# Minimum direct gaps of crystals that contain lanthanum

For 7 crystals that contain lanthanum, the minimum direct gaps were calculated with PBEsol in Elk, and the results are collected below. The calculations use crystal structures that had already been relaxed with another method, PBE. The mean atomic mass needs no calculation of the crystal, since it follows from the formula alone.

```
crystal,minimum direct gap (eV),mean atomic mass (u)
Cs2LiLaCl6 (Fm-3m),4.50,62.4
La2O3 (P-3m1),3.87,65.2
Ba2LaNbO6 (C2/m),3.13,60.2
La2O3 (P6/mmm),2.01,65.2
La2AsClF2 (P4mm),0.26,71.0
La2BiClF2 (P4mm),0.18,93.4
La2SbClF2 (P4mm),0.18,78.8
```

Among the crystals, 3 contain fluorine. Their minimum direct gap averages 0.21 eV, while that of the others averages 3.38 eV. The mean atomic mass and the minimum direct gap largely run against each other: a higher mean atomic mass usually comes with a smaller minimum direct gap. One exception is Cs2LiLaCl6, which has a higher mean atomic mass than Ba2LaNbO6 (62.4 u against 60.2 u) but a larger minimum direct gap (4.50 eV against 3.13 eV).